**Band gap, ionisation energy, mean nearest-neighbour distance and surface energy for films with (010) faces**

The table lists band gap, ionisation energy, mean nearest-neighbour distance and surface energy for 7 films with (010) faces, calculated with PBE in VASP.

| crystal | crystal structure | film | band gap (eV) | ionisation energy (eV) | mean nearest-neighbour distance (Å) | surface energy (J/m²) |
|---|---|---|---|---|---|---|
| GaIn3Sb4(010) | Cm | 9.3 Å | 0.7 | 4.6 | 2.78 | 0.347 |
| Sc2AlIn2N5(010) | Imm2 | 9.1 Å | 1.2 | 4.1 | 2.18 | 0.855 |
| Zn2Cd3TeSe4(010) | Cm | 4.3 Å | 2.0 | 5.7 | 2.51 | 0.194 |
| NbBiO4(010) | P2/c | 17.2 Å | 2.4 | 6.9 | 1.99 | 0.376 |
| ZrHfO4(010) | Pc | 10.1 Å | 3.4 | 7.0 | 2.07 | 1.664 |
| Y2ScNbO7(010) | Cm | 14.4 Å | 3.7 | 5.5 | 1.97 | 1.175 |
| CaF2(010) | Pmc2_1 | 16.7 Å | 5.7 | 7.9 | 2.27 | 0.635 |

In most cases, the larger the band gap, the higher the ionisation energy. Against the tendency: band gap 3.7 eV for Y2ScNbO7(010) and 2.4 eV for NbBiO4(010), ionisation energy 5.5 eV and 6.9 eV. The ionisation energy of Y2ScNbO7(010) is thus lower despite its larger band gap. Of the crystals listed, CaF2(010) has the largest band gap and GaIn3Sb4(010) the smallest.